### Computed maximum zone-centre phonon frequency without LO shift and density for a set of crystals that contain carbon

Listed in the table are the maximum zone-centre phonon frequency without LO shift and density of 12 crystals that contain carbon, computed with PET-OMAD-S+D3(BJ) using the UPET code. Do not mistake the mean atomic mass for a computed property, because it comes straight from the formula of each crystal.

| crystal | structure | mean atomic mass (u) | max. phonon at Γ, no LO shift (cm⁻¹) | density (g/cm³) |
|---|---|---|---|---|
| H4CSN2 | Pnma | 10 | 3365.6 | 1.55 |
| H3C4N | P-1 | 8 | 3108.6 | 1.39 |
| C11F7 | C2/m | 15 | 2240.1 | 1.91 |
| MgC2 | C2/c | 16 | 1891.6 | 2.31 |
| CaC2 | C2/c | 21 | 1871.3 | 2.36 |
| SrC2 | C2/c | 37 | 1870.5 | 3.42 |
| Si5PbC6 | Cm | 35 | 918.7 | 5.16 |
| SiC | P6_3mc | 20 | 916.4 | 3.27 |
| HfSi7C8 | Pm | 29 | 900.4 | 4.53 |
| ZrSi7C8 | Pm | 24 | 894.8 | 3.68 |
| SiC | zinc blende | 20 | 797.3 | 3.28 |
| SnC | zinc blende | 65 | 568.7 | 6.95 |

As a rule, though not without exceptions, the crystals whose maximum zone-centre phonon frequency without LO shift is higher have a lower density. Look at Si5PbC6 and SiC (zinc blende) to see that the rule is not strict: Si5PbC6 has a higher maximum zone-centre phonon frequency without LO shift (918.7 cm⁻¹ against 797.3 cm⁻¹), but a higher density (5.16 g/cm³ against 3.28 g/cm³). Of all the crystals in the table, H4CSN2 has the highest maximum zone-centre phonon frequency without LO shift, at 3365.6 cm⁻¹, and SnC the lowest maximum zone-centre phonon frequency without LO shift, at 568.7 cm⁻¹.